## Table: change in volume per atom, maximum gap near the Fermi level and distance to the site's neighbours of point defects in crystals that contain carbon

For 9 point defects in crystals that contain carbon, the change in volume per atom, maximum gap near the Fermi level and distance to the site's neighbours were calculated with GFN1-xTB using tblite 0.8.0. The results are tabulated below.

```
crystal  crystal structure                                                                defect  change in volume (%)  max. gap near the Fermi level (eV)  mean distance to neighbours (Å)
C                  diamond                                            Si-doped, cell of 32 atoms                   5.9                                 5.7                           1.7646
SiC               wurtzite  P-doped, −0.75% biaxial strain in the (0001) plane, cell of 36 atoms                  -0.1                                 2.3                           1.8535
Si4PbC5                I-4                                                                  5% N                  -0.4                                 2.2                           1.9748
Si5SnC6                 Cm                                            Sb-doped, cell of 24 atoms                   1.6                                 1.7                           2.1151
Si5PbC6                 Cm                                             P-doped, cell of 24 atoms                  -1.2                                 1.6                           1.9134
GeC                 P6_3mc                       6.25% N, −2% biaxial strain in the (0001) plane                   1.4                                 1.4                           2.0583
Si7SnC8                R3m                                                              14.3% Ga                   2.4                                 1.3                           2.0425
Si4SnC5               P3m1                                            As-doped, cell of 40 atoms                   3.5                                 1.2                           2.2822
TiSi4C5                R3m                                            Al-doped, cell of 40 atoms                   0.7                                 0.2                           2.0797
```

At the top of the range for maximum gap near the Fermi level stood Si-doped C with 5.7 eV, and at the bottom stood Al-doped TiSi4C5 with 0.2 eV. The table showed a tendency for the maximum gap near the Fermi level to be smaller in crystals whose distance to the site's neighbours was larger. One case ran the other way: Sb-doped Si5SnC6, with the larger distance to the site's neighbours (2.1151 Å against 2.0425 Å for Si7SnC8 with 14.3% Ga), had a maximum gap near the Fermi level of 1.7 eV, larger than the 1.3 eV of Si7SnC8 with 14.3% Ga.